Below are the mean nearest-neighbour distance, surface energy, work function and density of states near the Fermi level of 8 films with (0001) faces, all calculated in Quantum ESPRESSO 7.5 at the LDA level.

| crystal | crystal structure | film | mean nearest-neighbour distance (Å) | surface energy (J/m²) | work function (eV) | DOS within 0.2 eV of the Fermi level (states/eV per atom) |
|---|---|---|---|---|---|---|
| MnW3(0001) | R-3m | 3.6 Å | 2.335 | 3.533 | 4.6 | 1.057 |
| Ru(0001) | hcp | 10.7 Å | 2.569 | 3.216 | 5.3 | 1.125 |
| Ru3Mo(0001) | P6_3/mmc | 12.9 Å | 2.562 | 2.927 | 5.0 | 0.939 |
| Ti(0001) | hcp | 11.3 Å | 2.713 | 2.233 | 4.7 | 1.355 |
| Ti2O3(0001) | R-3c | 9.2 Å | 1.911 | 2.113 | 3.4 | 0.972 |
| AlCoW(0001) | P3_112 | 8.5 Å | 2.468 | 2.107 | 4.8 | 0.676 |
| Mo2P2O(0001) | R-3m | 18.6 Å | 2.048 | 1.085 | 5.0 | 0.764 |
| LiHg3(0001) | P6_3/mmc | 7.1 Å | 3.000 | 0.649 | 4.4 | 0.401 |

The surface energy ranges from 0.649 J/m² for LiHg3(0001) to 3.533 J/m² for MnW3(0001). In most pairs of crystals, the one with the higher density of states near the Fermi level also has the higher surface energy. Compare Ti(0001) and MnW3(0001): the density of states near the Fermi level is 1.355 states/eV per atom against 1.057 states/eV per atom, so higher for Ti(0001), but the surface energy of Ti(0001), 2.233 J/m², is lower than the 3.533 J/m² of MnW3(0001).